## Crystals that contain aluminium: calculated density and estimated Vickers hardness

The density and estimated Vickers hardness given here for 6 crystals that contain aluminium were obtained by calculation, with optB88-vdW as the method and SIESTA as the code.

| crystal | density (g/cm³) | estimated Vickers hardness (GPa) |
|---|---|---|
| AlSb (zinc blende) | 4.029 | 4.3 |
| AlIn3N4 (P-43m) | 6.011 | 8.9 |
| AlBP2 (R3m) | 2.487 | 10.7 |
| Al4PN3 (Cm) | 2.880 | 12.3 |
| Al3InN4 (P-43m) | 4.377 | 14.5 |
| AlN (zinc blende) | 3.165 | 18.0 |

Sorting the table by density does not bring the estimated Vickers hardness into any recognisable order. Looking at the estimated Vickers hardness column, AlN stands at the top with 18.0 GPa, whereas AlSb, at 4.3 GPa, has the lowest estimated Vickers hardness of the table.